On the shear modulus, minimum optical phonon frequency, Debye temperature and basal-plane thermal expansion coefficient at 300 K of elemental crystals

Using UPET 0.3.1 with PET-OMAD-S, we computed shear modulus, minimum optical phonon frequency, Debye temperature and basal-plane thermal expansion coefficient at 300 K for 13 elemental crystals. The values follow.

| crystal | structure | shear modulus (GPa) | min. optical phonon at Γ (cm⁻¹) | elastic Debye temperature (K) | basal-plane thermal expansion coefficient at 300 K (×10⁻⁶/K) |
|---|---|---|---|---|---|
| As | R-3m | 36 | 144.5 | 294.60 | 0.0 |
| Si | I4_1/amd | 46 | 139.3 | 521.64 | 3.9 |
| Ru | hcp | 192 | 207.0 | 544.12 | 3.9 |
| Rh | R-3m | 154 | 131.5 | 485.74 | 5.9 |
| Ir | R-3m | 208 | 111.2 | 415.14 | 8.1 |
| Ir | hcp | 179 | 126.9 | 385.67 | 8.6 |
| Tc | hcp | 103 | 129.4 | 413.64 | 8.9 |
| Cu | P6_3/mmc | 53 | 77.4 | 355.67 | 14.8 |
| Cu | R-3m | 53 | 92.6 | 355.16 | 15.0 |
| Ag | P6_3/mmc | 44 | 59.1 | 265.52 | 21.4 |
| Mg | hcp | 20 | 127.1 | 387.97 | 27.7 |
| Pb | hcp | 8 | 21.0 | 88.06 | 36.1 |
| Na | hcp | 3 | 56.6 | 163.31 | 50.4 |

Crystals whose minimum optical phonon frequency is higher tend to have a smaller basal-plane thermal expansion coefficient at 300 K. This does not hold for Mg and Cu (P6_3/mmc). Although Mg has the higher minimum optical phonon frequency (127.1 cm⁻¹ against 77.4 cm⁻¹), its basal-plane thermal expansion coefficient at 300 K of 27.7 ×10⁻⁶/K is larger than the 14.8 ×10⁻⁶/K of Cu (P6_3/mmc). Compared with Ir (R-3m), Tc too has a higher minimum optical phonon frequency (129.4 cm⁻¹ to 111.2 cm⁻¹) and yet a larger basal-plane thermal expansion coefficient at 300 K (8.9 ×10⁻⁶/K to 8.1 ×10⁻⁶/K).